### Calculated values of band gap and maximum zone-centre phonon frequency without LO shift for crystals of three elements

Calculations with PBE, carried out in the unnamed code, gave the band gap and maximum zone-centre phonon frequency without LO shift of 13 crystals of three elements shown in the table. Unlike the other columns, the mean atomic mass was derived from the chemical formula rather than from the calculations.

| crystal | structure | band gap (eV) | mean atomic mass (u) | max. phonon at Γ, no LO shift (cm⁻¹) |
|---|---|---|---|---|
| CsAuI3 | I4/mmm | 0.8 | 142.1 | 186.6 |
| Ni2CuSn | Amm2 | 0.0 | 74.9 | 239.8 |
| LiInSe2 | I-42d | 1.6 | 69.9 | 328.5 |
| CuBiF4 | Cmmm | 0.0 | 58.1 | 383.7 |
| Si7Ge4Sn | Cm | 0.2 | 50.5 | 469.4 |
| Li2NbF6 | P-31m | 0.0 | 24.5 | 569.1 |
| Li3InB | Pm-3m | 0.0 | 29.3 | 605.0 |
| AlBP2 | R3m | 0.6 | 24.9 | 696.2 |
| LiAgO | P-42m | 0.8 | 43.6 | 705.2 |
| Sc3AlN4 | P4/mmm | 0.2 | 27.2 | 733.3 |
| ZrTiO4 | P2/c | 2.8 | 33.8 | 780.0 |
| Si2GeO6 | C222 | 4.5 | 25.0 | 1138.4 |
| NaHO | Cmcm | 2.8 | 13.3 | 3701.3 |

Of the crystals in the table, NaHO had the highest maximum zone-centre phonon frequency without LO shift (3701.3 cm⁻¹) and CsAuI3 the lowest maximum zone-centre phonon frequency without LO shift (186.6 cm⁻¹). Crystals with a higher maximum zone-centre phonon frequency without LO shift generally had a lower mean atomic mass, although the trend was not strict. For ZrTiO4 and Li2NbF6, the relation was reversed: ZrTiO4 had the higher maximum zone-centre phonon frequency without LO shift (780.0 cm⁻¹, compared with 569.1 cm⁻¹), yet its mean atomic mass (33.8 u) was higher than that of Li2NbF6 (24.5 u). Averaged over the 4 crystals that contain oxygen, the maximum zone-centre phonon frequency without LO shift was 1581.2 cm⁻¹, whereas the average over the rest was 468.0 cm⁻¹.